**Longitudinal speed of sound, shear modulus and formation energy of crystals that contain nickel**

This table holds longitudinal speed of sound, shear modulus and formation energy for 11 crystals that contain nickel. The calculations used PET-OMat-S as implemented in UPET.

| crystal | longitudinal speed of sound (km/s) | shear modulus (GPa) | formation energy (eV/atom) |
|---|---|---|---|
| Al4NiPt2Ru (Cmmm) | 5.18 | 64.49 | −0.838 |
| SrNiGe3 (I4mm) | 4.39 | 35.11 | −0.463 |
| Al2Ni3Cu3 (Pmm2) | 5.64 | 57.72 | −0.317 |
| Ta2Ni5Pd5 (Pmmm) | 4.96 | 79.23 | −0.278 |
| Ta3NiC4 (Immm) | 6.13 | 143.33 | −0.176 |
| Ni3Sn2Bi2 (Cm) | 3.59 | 32.69 | −0.082 |
| MnFeNi2 (P4/mmm) | 4.33 | 51.25 | −0.031 |
| Fe2Co4Ni (C2/m) | 5.36 | 60.15 | 0.019 |
| In2NiCu2Ag3 (Amm2) | 3.77 | 26.84 | 0.037 |
| NiIr5 (P-6m2) | 4.83 | 118.81 | 0.072 |
| Ni3Cu3Ir2 (P2/m) | 5.06 | 89.94 | 0.084 |

Of all crystals here, Ni3Cu3Ir2 has the highest formation energy (0.084 eV/atom) and Al4NiPt2Ru the lowest formation energy (−0.838 eV/atom). The longitudinal speed of sound and the formation energy show no clear relation in this table. With 4.39 km/s and 4.33 km/s, SrNiGe3 and MnFeNi2 are nearly equal in longitudinal speed of sound. Their formation energy is not: −0.463 eV/atom versus −0.031 eV/atom.